### Table of volume per atom, formation energy and density of states near the Fermi level for crystals that contain tantalum

We calculated volume per atom, formation energy and density of states near the Fermi level for 9 crystals that contain tantalum. The method was r2SCAN. The program was the unnamed code. The results are listed below.

| crystal | structure | volume per atom (Å³) | formation energy (eV/atom) | DOS within 0.2 eV of the Fermi level (states/eV per atom) |
|---|---|---|---|---|
| HfTaWC3 | Imm2 | 11.208 | -0.5832 | 0.324 |
| TiTaNb2C4 | P2/m | 10.953 | -0.8266 | 0.331 |
| Ti2Ta2Si3Ge | Pmm2 | 15.345 | -0.3722 | 0.393 |
| Ta2SiC | Pmmn | 14.034 | -0.3431 | 0.469 |
| TiTaNbN3 | Amm2 | 10.469 | -1.3960 | 0.480 |
| Hf2TiTaSi4 | Pmm2 | 16.277 | -0.3919 | 0.508 |
| Ta3WMo2 | P4/mmm | 16.686 | -0.1647 | 0.707 |
| Ta3Al2W3 | R32 | 16.296 | -0.1380 | 0.808 |
| Ta4Al3Ru | Im-3m | 16.214 | -0.0071 | 0.868 |

The density of states near the Fermi level ranges from 0.324 states/eV per atom for HfTaWC3 to 0.868 states/eV per atom for Ta4Al3Ru. The formation energies mostly follow the densities of states near the Fermi level. A crystal with a higher density of states near the Fermi level usually has a higher formation energy.

Compare TiTaNbN3 with HfTaWC3. The density of states near the Fermi level of TiTaNbN3, 0.480 states/eV per atom, is higher than the 0.324 states/eV per atom of HfTaWC3. The formation energy of TiTaNbN3, -1.3960 eV/atom, is lower than the -0.5832 eV/atom of HfTaWC3. This goes against the tendency. The 3 crystals that contain carbon have a mean density of states near the Fermi level of 0.375 states/eV per atom. The others have a mean of 0.627 states/eV per atom.